## Calculated Young's modulus and mean nearest-neighbour distance for crystals of space group I4mm that contain oxygen

The numbers below are calculated, not measured. They give Young's modulus and mean nearest-neighbour distance for 6 crystals of space group I4mm that contain oxygen, from PBE+D3(BJ) runs in VASP. The mean atomic mass isn't a calculated result. It follows from the formula.

\begin{tabular}{lrrr}
\hline
crystal & Young's modulus (GPa) & mean atomic mass (u) & mean nearest-neighbour distance (Å) \\
\hline
Bi4BrCl3O4 & 73.73 & 90.51 & 2.5852 \\
Bi4Br3ClO4 & 66.04 & 97.92 & 2.6080 \\
Bi3SbBr4O4 & 63.52 & 94.36 & 2.5577 \\
CuSnO2 & 62.04 & 53.56 & 2.0576 \\
MgSnO2 & 59.34 & 43.75 & 2.0644 \\
CdSnO2 & 49.72 & 65.78 & 2.1824 \\
\hline
\end{tabular}

If you sort by Young's modulus, the mean nearest-neighbour distance mostly rises along with it. A higher Young's modulus tends to mean a larger mean nearest-neighbour distance. The trend breaks for CuSnO2 and CdSnO2. Their Young's moduli are 62.04 GPa and 49.72 GPa, their mean nearest-neighbour distances 2.0576 Å and 2.1824 Å. So CuSnO2 has the higher Young's modulus but a smaller mean nearest-neighbour distance. The highest Young's modulus in the table belongs to Bi4BrCl3O4 (73.73 GPa). The lowest belongs to CdSnO2 (49.72 GPa). The 3 crystals that contain bromine have a mean Young's modulus of 67.76 GPa. The others average 57.03 GPa. These calculations do not show whether all of these crystals can be made. Some exist only on paper.